Using MACE 0.3.16 with MACE-MPA-0, I calculated the volume per atom and formation energy of 11 crystals of space group P4/mmm, and these are the values.

| crystal | volume per atom (Å³) | formation energy (eV/atom) |
|---|---|---|
| Ba2NbSbO6 | 15.54 | −2.5417 |
| SrCaCu2Se4 | 24.23 | −0.9510 |
| ZrHfC2 | 12.89 | −0.9466 |
| Li5TiAs2N | 13.94 | −0.6775 |
| SnPb3Te4 | 34.76 | −0.3989 |
| TiNb2Ru3 | 15.52 | −0.3901 |
| SrSnPb2 | 31.09 | −0.3600 |
| ZnSnS2 | 20.89 | −0.3366 |
| Fe5Co4Pt | 12.16 | −0.0630 |
| NiHg | 15.74 | 0.2327 |
| Co3NiRu4 | 12.55 | 0.3152 |

Of all entries, Co3NiRu4 shows the highest formation energy, at 0.3152 eV/atom, while the lowest formation energy belongs to Ba2NbSbO6, at −2.5417 eV/atom. The formation energy and the volume per atom do not appear to be related in any clear way here. SrCaCu2Se4 and ZrHfC2 are almost equal in formation energy, at −0.9510 eV/atom and −0.9466 eV/atom. Their volumes per atom, 24.23 Å³ and 12.89 Å³, are clearly apart.

I cannot tell from calculations of this kind whether all of these crystals can be made, and some exist only on paper.